The effective hole masses of crystals that contain germanium as calculated

The table below lists the effective hole masses of 8 crystals that contain germanium, as I calculated them with LDA in SIESTA. All calculations start from structures that I relaxed earlier with rVV10. Unlike the other columns, the mean atomic mass comes from the formula, not from the calculations.

| crystal | structure | mean atomic mass (u) | hole mass (mₑ) |
|---|---|---|---|
| GeBi2Te4 | R-3m | 143.0 | 0.1 |
| GeSnBr4 | P4/nmm | 85.2 | 0.4 |
| ScGe2SbTe5 | P3m1 | 105.6 | 0.2 |
| GeBi2Sb2S7 | P3m1 | 79.9 | 0.4 |
| Ge3Sn5O8 | Cm | 58.7 | 1.9 |
| GeBiSbTe4 | R-3m | 130.5 | 0.1 |
| GeO | Cmce | 44.3 | 1.4 |
| ZnGeSn2O4 | P4/nmm | 54.9 | 1.4 |

- Where the mean atomic mass is higher, the effective hole mass tends to be smaller.
- The tendency does not hold for Ge3Sn5O8 and GeO. The mean atomic mass of Ge3Sn5O8 is higher (58.7 u against 44.3 u), but its effective hole mass (1.9 mₑ) is larger than that of GeO (1.4 mₑ).
- Separating out the 3 crystals that contain oxygen gives a mean effective hole mass of 1.6 mₑ for them and 0.2 mₑ for the rest.